## Table of maximum atomic spin moment and outward shift of the neighbours for point defects in crystals that contain zirconium

The maximum atomic spin moment and outward shift of the neighbours of 13 point defects in crystals that contain zirconium are given in the table. All of them were obtained from calculations with PBEsol in VASP.

```
crystal     crystal structure                                                                 defect  max. spin moment of an atom (μB)  mean outward shift of neighbours (Å)
ZrVF6                   Fm-3m                                     Zr-on-V antisite, cell of 32 atoms                              2.52                                  0.03
Zr2Fe                  I4/mcm                                    Fe-on-Zr antisite, cell of 24 atoms                              2.45                                 −0.08
ZrHf3O8                  P2/m                             Hf vacancy (site 2 of 2), cell of 23 atoms                              0.59                                  0.19
Zr3HfO8                 P-42m                             Zr vacancy (4-fold site), cell of 23 atoms                              0.56                                  0.06
Li2ZrF6                 P-31m                                           Li vacancy, cell of 26 atoms                              0.08                                  0.12
ZrHfO4                   C2/m                                           Zr vacancy, cell of 35 atoms                              0.54                                  0.15
ZrMn2             cubic Laves                                           Mn vacancy, cell of 23 atoms                              0.75                                 −0.01
Zr2HfTiO8               I-42m                                           Zr vacancy, cell of 23 atoms                              0.43                                  0.22
ZrO2                 P4_2/nmc  Zr vacancy, −1.2% biaxial strain in the (001) plane, cell of 23 atoms                              0.55                                  0.05
Ba3ZrSn2O9             P4/mmm                                           Sn vacancy, cell of 29 atoms                              0.44                                  0.06
ZrHfTi2O8               I-4m2                             Ti vacancy (site 2 of 2), cell of 35 atoms                              0.62                                  0.20
Zr3SiO8                 P-43m                                           Si vacancy, cell of 47 atoms                              0.50                                  0.27
ZrFe2             cubic Laves                                    Fe-on-Zr antisite, cell of 24 atoms                              2.73                                 −0.04
```

Of the crystals in the table, the Fe-on-Zr antisite in ZrFe2 has the largest maximum atomic spin moment (2.73 μB) and the Li vacancy in Li2ZrF6 the smallest maximum atomic spin moment (0.08 μB). There is a tendency for a larger outward shift of the neighbours to go with a smaller maximum atomic spin moment. It is a tendency, not a strict rule. The tendency does not hold for the Ti vacancy in ZrHfTi2O8 and the Sn vacancy in Ba3ZrSn2O9. Although the Ti vacancy in ZrHfTi2O8 has a larger outward shift of the neighbours (0.20 Å against 0.06 Å), its maximum atomic spin moment (0.62 μB) is larger than that of the Sn vacancy in Ba3ZrSn2O9 (0.44 μB). The same kind of exception shows up for the Si vacancy in Zr3SiO8 and the Li vacancy in Li2ZrF6. Going by outward shift of the neighbours, the Si vacancy in Zr3SiO8 is ahead with 0.27 Å to 0.12 Å, and still its maximum atomic spin moment of 0.50 μB is larger than the 0.08 μB we get for the Li vacancy in Li2ZrF6.